## A table of distance to the site's neighbours and change in volume per atom for point defects in crystals that contain germanium

The table below lists the distance to the site's neighbours and change in volume per atom of 8 point defects in crystals that contain germanium, all calculated with LDA in the unnamed code.

```
crystal     crystal structure                                            defect  mean distance to neighbours (Å)  change in volume (%)
Si2Ge3Sn                 P3m1                                           12.5% B                             2.14                  −3.8
GeSn              zinc blende                                          12.5% In                             2.58                  −0.3
SiGe2Sn                  P3m1  5.56% As, +2% biaxial strain in the (0001) plane                             2.60                   0.0
Ge                   P6_3/mmc                         S-doped, cell of 32 atoms                             2.51                   0.5
Si4Ge2C                    Cm                        Mg-doped, cell of 28 atoms                             2.08                   0.9
ZnCu2GeSe4                I-4                                            10% Mn                             2.40                   0.9
WSiGe                    Cmmm                                          12.5% Sn                             2.71                   2.0
ZrGeO4                   F222     5% P, +1.5% biaxial strain in the (110) plane                             2.47                   3.0
```

No other crystal in the table reaches the change in volume per atom of ZrGeO4 with 5% P, 3.0 %, and none falls below that of Si2Ge3Sn with 12.5% B, −3.8 %. As far as this table goes, distance to the site's neighbours and change in volume per atom appear unrelated.